The table below lists the formation energy, density and volume per atom of 17 crystals that contain selenium, as calculated with PBE in Quantum ESPRESSO. PBE usually gives volumes slightly larger than measured, and hence densities that are slightly too low.

| crystal | formation energy (eV/atom) | density (g/cm³) | volume per atom (Å³) |
|---|---|---|---|
| Y4P2Se3 (P-43m) | -1.2156 | 3.7 | 32.225 |
| MgCd5Se3S3 (P3m1) | -0.7482 | 4.6 | 27.436 |
| ZnPtSe2 (P-3m1) | -0.1741 | 8.8 | 19.631 |
| Sn3Se2S (Immm) | -0.4197 | 5.6 | 26.836 |
| Na2Li2TeSe3 (P3m1) | -0.7984 | 3.6 | 24.322 |
| Sn4Te2SeS (C2/m) | -0.3418 | 5.9 | 29.407 |
| Cs2Zn3SeN2 (P6/mmm) | -0.1750 | 3.8 | 30.913 |
| NaLiTaNbSe6 (R3) | -0.7356 | 5.4 | 23.763 |
| NaYSe2 (R-3m) | -1.7229 | 4.3 | 26.050 |
| LuSe (rock salt) | -1.6037 | 9.5 | 22.125 |
| Au2GePbSe4 (I-4) | -0.1322 | 7.1 | 29.056 |
| Ge2Se3S (C2) | -0.2700 | 4.0 | 28.580 |
| GaIn3Se6 (R3) | -0.4410 | 5.8 | 25.548 |
| Zn4Te3Se (P-43m) | -0.5036 | 5.4 | 27.924 |
| YVSe2O2 (P-4m2) | -1.2870 | 4.5 | 20.446 |
| GeSe (rock salt) | -0.2243 | 5.6 | 22.618 |
| LaAgTeSe (P2_1/c) | -1.2185 | 6.9 | 27.212 |

The highest formation energy is found for Au2GePbSe4 and the lowest for NaYSe2. In this table, the formation energy and the volume per atom show no clear relation.

Of the crystals in the table, 3 contain yttrium. Their mean formation energy is -1.4085 eV/atom, and that of the others -0.5562 eV/atom. With formation energy values of -0.1741 eV/atom and -0.1750 eV/atom, ZnPtSe2 and Cs2Zn3SeN2 are close in this respect. Their volumes per atom, 19.631 Å³ and 30.913 Å³, are not.